This table covers 10 films with (001) faces. Listed are work function, density of states near the Fermi level, surface energy and mean nearest-neighbour distance, calculated at the PBEsol level with the unnamed code.

```
crystal     crystal structure    film  work function (eV)  DOS within 0.2 eV of the Fermi level (states/eV per atom)  surface energy (J/m²)  mean nearest-neighbour distance (Å)
YNi(001)                 Pnma  10.8 Å               3.169                                                       0.63                   1.44                                 2.59
VInO3(001)               Pnma  10.4 Å               3.929                                                       0.43                   0.91                                 1.96
TiSi(001)                Pnma   7.4 Å               4.118                                                       1.03                   2.71                                 2.44
Ta8Au(001)             I4/mmm   6.8 Å               4.150                                                       1.14                   3.01                                 2.75
AuSn4(001)               Ccce   9.8 Å               4.396                                                       0.45                   0.58                                 2.77
WMoC(001)            P2_12_12  12.0 Å               4.396                                                       0.58                   3.62                                 2.07
Cu3Sn(001)               Pmmn  14.3 Å               4.530                                                       0.37                   1.00                                 2.58
RhGe(001)                Pnma  12.9 Å               4.634                                                       0.46                   1.82                                 2.44
CuAsS(001)               Pnma   5.4 Å               4.707                                                       0.30                   0.96                                 2.15
AuO(001)                 C2/c  10.2 Å               5.916                                                       0.75                   1.06                                 1.97
```

Crystals with a higher density of states near the Fermi level mostly have a higher surface energy as well. TiSi(001) and WMoC(001) run against this tendency. TiSi(001) has the higher density of states near the Fermi level, 1.03 states/eV per atom against 0.58 states/eV per atom, yet its surface energy is lower: 2.71 J/m² against 3.62 J/m². At the top of the density of states near the Fermi level range is Ta8Au(001) with 1.14 states/eV per atom. At the bottom is CuAsS(001) with 0.30 states/eV per atom.